Listed: 11 crystals of three elements, with their volume per atom, formation energy and density from SevenNet-l3i5+D3(BJ) calculations in SevenNet. Unlike the other columns, the mean atomic mass is not a result of the calculations but of the formula.

```
crystal,structure,volume per atom (Å³),formation energy (eV/atom),mean atomic mass (u),density (g/cm³)
Zr3HfO8,P-4m2,11.379,-3.43,48,7.1
HfSeS,P-3m1,22.960,-1.52,97,7.0
LaAlO3,cubic perovskite,10.844,-3.43,43,6.6
LaAlO3,Imma,10.906,-3.43,43,6.5
SrZrO3,I4/mcm,14.126,-3.32,45,5.3
ZrTiO4,P2_1,10.768,-3.20,34,5.2
GaAlN2,P-4m2,10.930,-1.07,31,4.7
Ca4PdO6,R-3c,12.679,-2.41,33,4.3
TiSnS4,P3m1,20.549,-0.94,49,4.0
K3TaO8,I-42m,15.308,-1.52,36,3.9
Rb2PtSi2,P-3m1,39.160,0.24,84,3.6
```

In most cases, the crystal with the higher formation energy has the lower density. HfSeS and SrZrO3 go against this. HfSeS has the higher formation energy (-1.52 eV/atom against -3.32 eV/atom), yet its density is higher: 7.0 g/cm³ against 5.3 g/cm³. Of the crystals, 7 contain oxygen. Their mean formation energy is -2.96 eV/atom, against -0.82 eV/atom for the others.